## Calculated formation energy, density, mean nearest-neighbour distance and band gap of crystals of three elements

We report the formation energy, density, mean nearest-neighbour distance and band gap of 9 crystals of three elements, calculated at the r2SCAN+D3(BJ)-ATM level with the unnamed plane-wave code.

```
crystal	formation energy (eV/atom)	density (g/cm³)	mean nearest-neighbour distance (Å)	band gap (eV)
InAu2Sn (P-6m2)	-0.220	11.73	2.8204	0.0
TiMoSi4 (C2/m)	-0.454	5.24	2.6065	0.0
NbMoSi4 (C2/m)	-0.483	6.02	2.6212	0.0
VSnS4 (P-3m1)	-0.766	4.01	2.4699	0.0
ZrVS4 (P-3m1)	-1.408	3.70	2.4710	0.0
ZrTiN2 (C2)	-1.941	6.43	2.1539	0.0
CeSnO4 (P4/mmm)	-2.564	7.34	2.2501	1.2
CeSnO4 (P4/nmm)	-2.611	7.38	2.2594	1.4
LaAlO3 (R-3c)	-3.666	6.56	2.0234	4.4
```

Where the mean nearest-neighbour distance is larger, the formation energy is usually higher too. An exception is CeSnO4 (P4/nmm), whose mean nearest-neighbour distance of 2.2594 Å exceeds that of ZrTiN2 (2.1539 Å), yet whose formation energy (-2.611 eV/atom) is lower than that of ZrTiN2 (-1.941 eV/atom).